The table below lists the mean nearest-neighbour distance and band gap of 10 crystals of space group P3m1 that contain sulfur, calculated with optB86b-vdW in VASP.

| crystal | mean nearest-neighbour distance (Å) | band gap (eV) |
|---|---|---|
| SnSeS | 2.666 | 0.320 |
| ZrSeS | 2.631 | 0.204 |
| Hf3Se2S4 | 2.572 | 0.519 |
| WMoTe2S2 | 2.529 | 0.205 |
| GeSeS | 2.517 | 0.000 |
| Ga4Te2SeS | 2.502 | 0.250 |
| Mo2Se3S | 2.496 | 0.771 |
| AgGaS2 | 2.446 | 0.796 |
| AlAgS2 | 2.411 | 1.747 |
| Cd2SO | 2.297 | 0.000 |

Knowing the mean nearest-neighbour distance of a crystal in this table tells us little about its band gap.